### Crystals of space group R3m with their calculated elastic constants C44

This table gives calculated elastic constants C44 for 16 crystals of space group R3m. The method is PET-OMat-S, and the calculations were done in UPET. The mean atomic mass is taken from the formula of each crystal. It is not a result of the calculations.

| crystal | mean atomic mass (u) | C44 (GPa) |
|---|---|---|
| CoCuAg2 | 84.55 | 28.39 |
| Zn3HgTe3Se | 107.31 | 16.66 |
| Al2In2AsN5 | 42.86 | 55.94 |
| ZrSeS | 67.42 | 20.74 |
| Mg2Hg2TeSe3 | 101.79 | 11.40 |
| ZnCdO2 | 52.45 | 22.50 |
| Li2V3MnO8 | 24.97 | 29.25 |
| ScAuTe2 | 124.28 | 1.57 |
| Al2GaIn2N5 | 42.34 | 70.05 |
| KScTeS | 60.93 | 23.19 |
| InB6Sb7 | 73.71 | 1.27 |
| TiTa2Nb2N5 | 66.56 | 153.60 |
| YSc3GaN5 | 36.35 | 77.22 |
| Co3Si2SeS | 49.14 | 88.20 |
| GaInSbP | 84.32 | 24.94 |
| Ga3InBAs5 | 70.94 | 32.19 |

In most pairs of crystals, the one with the higher elastic constant C44 has the lower mean atomic mass. Compare TiTa2Nb2N5 with Li2V3MnO8. With 153.60 GPa against 29.25 GPa, TiTa2Nb2N5 has the higher elastic constant C44. Its mean atomic mass, however, is higher, at 66.56 u against 24.97 u. The tendency also fails for CoCuAg2 and ZrSeS. With 28.39 GPa against 20.74 GPa, CoCuAg2 has the higher elastic constant C44, but its mean atomic mass is higher: 84.55 u compared with 67.42 u for ZrSeS.